**Ionisation energy and electron affinity across a set of films with (11-20) faces that contain oxygen**

Using the unnamed code with r2SCAN, the ionisation energy and electron affinity were calculated for 11 films with (11-20) faces that contain oxygen, and the results are collected in the table below.

| crystal | crystal structure | film | ionisation energy (eV) | electron affinity (eV) |
|---|---|---|---|---|
| CaSb2O6(11-20) | P-31m | 10.6 Å | 7.49 | 4.981 |
| WO3(11-20) | P6/mmm | 12.4 Å | 7.32 | 6.282 |
| LiTaO3(11-20) | R3c | 10.4 Å | 7.13 | 3.108 |
| Li2TaSbO6(11-20) | R-3 | 5.2 Å | 6.93 | 3.591 |
| ScInO3(11-20) | R3c | 8.2 Å | 6.79 | 4.231 |
| HfCdO3(11-20) | R3c | 8.3 Å | 6.51 | 3.802 |
| K2SeBr2O5(11-20) | – | 12 Å, Se at the surface | 6.11 | 3.441 |
| LiAlO2(11-20) | R-3m | 11.2 Å | 6.07 | 1.794 |
| ScZnAlO4(11-20) | R3m | 8.0 Å | 6.04 | 2.395 |
| LaAlO3(11-20) | R-3c | 5.4 Å | 5.92 | 1.765 |
| CaZnO2(11-20) | R-3m | 6.4 Å | 4.25 | 2.267 |

The largest electron affinity is found for WO3(11-20) and the smallest for LaAlO3(11-20), with values of 6.282 eV and 1.765 eV. There is a general tendency for the electron affinity and the ionisation energy to rise together, so a larger electron affinity usually comes with a higher ionisation energy. HfCdO3(11-20) departs from this tendency: its electron affinity is larger than that of LiTaO3(11-20) (3.802 eV against 3.108 eV), yet its ionisation energy is lower (6.51 eV against 7.13 eV). Taking only the 3 crystals that contain aluminium, the mean electron affinity comes out as 1.985 eV, compared with 3.963 eV for the remaining ones.